# Calculated mean nearest-neighbour distance and density for crystals that contain rhodium

Here are 14 crystals that contain rhodium together with their mean nearest-neighbour distance and density. These values are calculated, not measured: the method is r2SCAN, and the program is the unnamed code. Unlike the other columns, the mean atomic mass was not calculated with the method above but worked out from the formula.

```
crystal          structure  mean nearest-neighbour distance (Å)  density (g/cm³)  mean atomic mass (u)
RhIr5                 Pmm2                                2.702            20.77                 177.3
Pt2Rh               I4/mmm                                2.729            18.48                 164.4
RhRu2            CdI2 type                                2.636            12.41                 101.7
Ag6RhIr              P-6m2                                2.825            11.94                 117.8
NiRh2                 Immm                                2.581            11.52                  88.2
Ti2PtRh             P4/mmm                                2.712            10.73                  98.4
Rh3Pb2S2              R-3m                                2.473             9.82                 112.5
RhGe                  Pnma                                2.473             9.65                  87.8
Al2CuRh3            P4/mmm                                2.544             9.05                  71.0
NbAlRhMo              P4mm                                2.680             8.58                  79.7
LaInRh               P-62m                                2.924             8.49                 118.9
Rh2WO6            P4_2/mnm                                1.939             8.31                  54.0
Al12Ni2Rh6IrRu3       Fmm2                                2.536             8.27                  64.8
LaRhO3                Pnma                                2.121             7.68                  58.0
```

Now compare mean atomic mass with density. On the whole, the crystals with a higher mean atomic mass are also the ones whose density is higher. An exception appears with LaInRh and NiRh2. Although LaInRh has the higher mean atomic mass (118.9 u against 88.2 u), its density of 8.49 g/cm³ is lower than the 11.52 g/cm³ of NiRh2. The reason LaInRh is less dense than NiRh2, despite its heavier atoms, is the volume per atom, 23.247 Å³ for LaInRh against 12.714 Å³ for NiRh2. If we sort by density, RhIr5 comes out on top with 20.77 g/cm³ and LaRhO3 ends up last with 7.68 g/cm³.